### Results for crystals of space group C2/m that contain oxygen: volume per atom, formation energy, effective hole mass and band gap

The table below lists the volume per atom, formation energy, effective hole mass and band gap of 12 crystals of space group C2/m that contain oxygen, as calculated with PBEsol in VASP 6.6.1.

```
crystal    volume per atom (Å³)  formation energy (eV/atom)  hole mass (mₑ)  band gap (eV)
Li7InO4                    12.6                       -1.42            3.46          0.607
LaAlAu2O4                  14.7                       -1.93            0.50          1.228
LaTaSn2O6                  15.3                       -2.37            0.97          1.463
Hf2SiGeO8                  10.5                       -2.85            1.69          1.585
Li2CdGeO4                  10.3                       -1.73            1.48          1.978
V2ZnCdO7                   12.9                       -2.04            2.27          2.099
VGaO4                      11.3                       -2.19            2.27          2.196
Sr2TaBiO6                  14.7                       -2.64            0.49          2.288
LaY2Cu3O6                  15.9                       -2.41            1.80          2.531
MgTiO3                     10.4                       -3.02            2.15          2.777
Lu2ScAlO6                  11.0                       -3.44            1.20          3.813
Y2Hf2O7                    15.9                       -3.60            1.63          4.327
```

Of the crystals in the table, Y2Hf2O7 has the largest band gap, at 4.327 eV, and Li7InO4 has the smallest, at 0.607 eV. The formation energy tends to decrease as the band gap increases. Crystals whose band gap is larger mostly show a lower formation energy. The tendency is not followed by VGaO4 and Hf2SiGeO8. Here VGaO4 has the larger band gap, 2.196 eV compared with 1.585 eV, while its formation energy of -2.19 eV/atom is higher than the value of -2.85 eV/atom for Hf2SiGeO8.